Calculated density and volume per atom of crystals that contain indium

Calculated values (PBEsol, ABINIT 10.8.3) of the density and volume per atom are tabulated for 14 crystals that contain indium. Values of mean atomic mass follow directly from the chemical formula.

| crystal | density (g/cm³) | volume per atom (Å³) | mean atomic mass (u) |
|---|---|---|---|
| In2Au (antifluorite) | 10.1 | 23.3 | 142.20 |
| AlIn3O6 (R3) | 6.7 | 11.6 | 46.74 |
| AlIn3 (I4/mmm) | 6.5 | 23.6 | 92.86 |
| Sc2GaInN4 (C2/m) | 6.2 | 11.1 | 41.31 |
| In3AgAs2Se2 (P-4m2) | 5.7 | 27.8 | 95.01 |
| In4SbAs3 (I-42m) | 5.6 | 29.7 | 100.73 |
| Sc2GaInO6 (R3) | 5.4 | 11.3 | 37.04 |
| GaIn3SbAs2P (Pm) | 5.4 | 27.5 | 89.60 |
| SrInAs (P3m1) | 5.3 | 29.1 | 92.45 |
| Sc3AlInN5 (Imm2) | 5.3 | 10.9 | 34.67 |
| Sc2GaInO6 (R-3) | 5.1 | 12.0 | 37.04 |
| CaInAs (P3m1) | 4.8 | 26.7 | 76.61 |
| AlIn3As2P2 (R3m) | 4.8 | 25.4 | 72.90 |
| AlIn5As2P4 (P3m1) | 4.7 | 25.7 | 72.90 |

Of all entries, the volume per atom is largest for In4SbAs3, at 29.7 Å³, and smallest for Sc3AlInN5, at 10.9 Å³. Crystals with a higher mean atomic mass mostly have a larger volume per atom as well.

Against the tendency, the volume per atom of In2Au is smaller than that of GaIn3SbAs2P (23.3 Å³ against 27.5 Å³), although In2Au has the higher mean atomic mass (142.20 u against 89.60 u). Split by whether they contain scandium, the crystals give mean volumes per atom of 11.3 Å³ (4 crystals) and 25.0 Å³ (the rest).